Crystals that contain tungsten compared by volume per atom, band gap and density

The table lists the volume per atom, band gap and density of 17 crystals that contain tungsten, calculated with HSE06 in VASP.

| crystal | volume per atom (Å³) | band gap (eV) | density (g/cm³) |
|---|---|---|---|
| PtW3 (Pm-3n) | 15.56 | 0.00 | 19.93 |
| Ta3WC4 (Pm-3m) | 10.79 | 0.00 | 14.90 |
| MgWN2 (P6_3/mmc) | 9.60 | 1.58 | 10.22 |
| WSi2 (I4/mmm) | 13.33 | 0.00 | 9.97 |
| AlWO4 (C2/m) | 9.87 | 2.36 | 7.71 |
| Al3W (I4/mmm) | 14.91 | 0.00 | 7.37 |
| Ag2WO4 (spinel) | 15.01 | 3.34 | 7.33 |
| WO3 (ReO3 type) | 13.61 | 1.69 | 7.07 |
| WO3 (P4/nmm) | 13.89 | 1.74 | 6.93 |
| Ag4WMoO8 (F-43m) | 14.88 | 3.49 | 6.69 |
| WO3 (P6/mmm) | 14.86 | 1.71 | 6.48 |
| Sc3In3WO12 (R3) | 11.86 | 4.48 | 6.30 |
| W3MoO12 (I4mm) | 13.92 | 1.46 | 6.26 |
| SrWO4 (I4_1/a) | 14.90 | 6.09 | 6.23 |
| Sc3Ga3WO12 (R3) | 10.87 | 4.91 | 5.79 |
| Sc3Al3WO12 (R3) | 10.43 | 5.02 | 4.96 |
| CaWS4 (I4_1/a) | 24.60 | 1.72 | 3.96 |

Going down the group, the band gap falls throughout: Sc3Al3WO12 5.02 eV, Sc3Ga3WO12 4.91 eV, Sc3In3WO12 4.48 eV. Where the band gap is larger, the density tends to be lower. AlWO4 goes against this: its band gap is larger than that of W3MoO12 (2.36 eV against 1.46 eV), yet its density is higher (7.71 g/cm³ against 6.26 g/cm³). Mean band gap: 4.80 eV for the 3 crystals that contain scandium, 1.80 eV for the rest.